Computed elastic constant C33 and Young's modulus across crystals of three elements

Below are 19 crystals of three elements with their elastic constant C33 and Young's modulus, each calculated in VASP 6.6.1 using r2SCAN+rVV10.

```
crystal	structure	C33 (GPa)	Young's modulus (GPa)
GeSnN2	R-3m	244	205
PbAs2O6	P-31m	161	165
Ga3AsP2	P3m1	176	134
ZrHfO4	I-4m2	236	120
MgH2O2	P-3m1	86	116
BAsO4	I-4	123	108
MgSnSe2	P4/mmm	140	88
MoAsBr	R3m	55	80
CaH2O2	P-3m1	60	65
Hf2Se3S	P3m1	37	62
Hf3Se5S	P3m1	37	61
Hf2Se3S	P-3m1	36	61
HfSeS	R3m	36	56
HfSnSe4	P-3m1	30	52
Bi2Te2Se	R-3m	33	47
AlTlSe2	I4/mcm	103	47
MgPbO2	P4mm	12	43
GaTlSe2	I4/mcm	102	42
ReSeS	R3m	55	34
```

Of all entries, ReSeS shows the lowest Young's modulus, 34 GPa, and GeSnN2 the highest Young's modulus, 205 GPa. As a rule, where the elastic constant C33 is higher, the Young's modulus is higher too. Not every pair follows the rule. The elastic constant C33 of GaTlSe2 is higher than that of Hf2Se3S (P-3m1), 102 GPa against 36 GPa, yet its Young's modulus, 42 GPa, is lower than that of Hf2Se3S (P-3m1), 61 GPa. Crystals that contain selenium (10 in the table) average 55 GPa in Young's modulus, against 115 GPa for the others.